Calculated values of volumes per atom, crystals that contain lanthanum

This table collects calculated volumes per atom for 21 crystals that contain lanthanum. The calculations used PET-OMat-S and were carried out in UPET 0.3.1. Unlike the other columns, the mean atomic mass follows from the formula alone.

| crystal | mean atomic mass (u) | volume per atom (Å³) |
|---|---|---|
| LiLaTi2O6 (I-42m) | 33.8 | 11.519 |
| KLaMg2O4 (P4/mmm) | 36.3 | 15.021 |
| LiLaNb2O7 (I-4m2) | 40.3 | 14.091 |
| LaYGa2O6 (P4/mmm) | 46.3 | 11.647 |
| LaH2 (rutile) | 47.0 | 16.624 |
| La2ScAlN4 (R3m) | 50.7 | 14.050 |
| La6TiVO12 (P-62m) | 56.2 | 20.421 |
| La5LuO9 (P3m1) | 67.6 | 15.951 |
| Ca3LaGe8 (P-4m2) | 70.0 | 24.106 |
| La2NiSi3 (P-6m2) | 70.1 | 21.020 |
| LaZnNi4 (P-6m2) | 73.2 | 14.825 |
| LaZnCo4 (P-6m2) | 73.3 | 15.042 |
| KLaZr2Se6 (P4/mmm) | 83.4 | 28.724 |
| LaMnFeIr2As12 (P-1) | 90.2 | 18.143 |
| La2Al2InSb (Imm2) | 94.7 | 27.185 |
| LaPd2As2 (I4/mmm) | 100.3 | 19.919 |
| La5As4P (Immm) | 102.5 | 29.305 |
| La3GaBr3 (Pm-3m) | 103.7 | 33.078 |
| LaY2BiSe4 (P4/mmm) | 105.2 | 26.485 |
| LaOs2Si2 (I4/mmm) | 115.1 | 18.054 |
| La5Pb3Cl (P6_3/mcm) | 150.2 | 31.916 |

The volume per atom ranges from 11.519 Å³ for LiLaTi2O6 to 33.078 Å³ for La3GaBr3. In general, a larger volume per atom goes with a higher mean atomic mass in this table.

KLaZr2Se6 is an exception to this: its volume per atom is larger than that of LaOs2Si2 (28.724 Å³ against 18.054 Å³), yet its mean atomic mass is lower (83.4 u against 115.1 u). Splitting the table, the 6 crystals that contain oxygen give a mean volume per atom of 14.775 Å³ and the others a mean of 22.565 Å³.